## Band gaps, crystals that contain strontium

Listed below are 10 crystals that contain strontium. Their band gaps were calculated in GPAW with GLLB-SC. Prior structure relaxation: PBEsol. Unlike the other columns, mean atomic mass follows directly from the formula.

| crystal | band gap (eV) | mean atomic mass (u) |
|---|---|---|
| SrF2 (Pnma) | 12.95 | 41.87 |
| BaSrZr2O6 (Amm2) | 6.33 | 50.34 |
| SrHgO2 (R-3m) | 4.58 | 80.05 |
| Sr2CaMoO6 (Fm-3m) | 4.12 | 40.73 |
| Sr2TiO4 (I4/mmm) | 4.12 | 41.01 |
| SrSnO3 (Imma) | 3.97 | 50.87 |
| SrTiO3 (cubic perovskite) | 3.95 | 36.70 |
| BaSrTi2O6 (P4/mmm) | 3.87 | 41.67 |
| BaSrNF (R3m) | 3.72 | 64.49 |
| SrZnTeSe (R3m) | 1.88 | 89.89 |

SrF2 has the largest band gap (12.95 eV), and SrZnTeSe has the smallest band gap (1.88 eV). Mean atomic mass and band gap show no clear relation in this table. Despite close mean atomic mass values of 41.87 u and 41.67 u, SrF2 and BaSrTi2O6 differ clearly in band gap: 12.95 eV and 3.87 eV.